Calculations with r2SCAN in VASP were carried out for 9 crystals of the NiAs type. The resulting density, formation energy and lattice parameter a are summarized in the table. It should be kept in mind that the mean atomic mass follows from the formula and is not a calculated result.

```json
[
  {"crystal": "InTe", "density (g/cm³)": 6.57, "formation energy (eV/atom)": -0.3751, "mean atomic mass (u)": 121.21, "a (Å)": 4.30},
  {"crystal": "InSb", "density (g/cm³)": 6.88, "formation energy (eV/atom)": -0.0166, "mean atomic mass (u)": 118.29, "a (Å)": 4.26},
  {"crystal": "SiSn", "density (g/cm³)": 5.42, "formation energy (eV/atom)": 0.4950, "mean atomic mass (u)": 73.40, "a (Å)": 3.88},
  {"crystal": "ZrSi", "density (g/cm³)": 4.77, "formation energy (eV/atom)": -0.5566, "mean atomic mass (u)": 59.65, "a (Å)": 3.76},
  {"crystal": "PdGe", "density (g/cm³)": 8.82, "formation energy (eV/atom)": -0.3283, "mean atomic mass (u)": 89.53, "a (Å)": 3.69},
  {"crystal": "GaP", "density (g/cm³)": 4.96, "formation energy (eV/atom)": 0.0194, "mean atomic mass (u)": 50.35, "a (Å)": 3.59},
  {"crystal": "NbSe", "density (g/cm³)": 8.01, "formation energy (eV/atom)": -0.6636, "mean atomic mass (u)": 85.94, "a (Å)": 3.43},
  {"crystal": "CoS", "density (g/cm³)": 6.13, "formation energy (eV/atom)": -0.3295, "mean atomic mass (u)": 45.50, "a (Å)": 3.30},
  {"crystal": "AlAg", "density (g/cm³)": 6.80, "formation energy (eV/atom)": -0.0202, "mean atomic mass (u)": 67.43, "a (Å)": 2.92}
]
```

A clear correlation between density and formation energy is not found in the present data.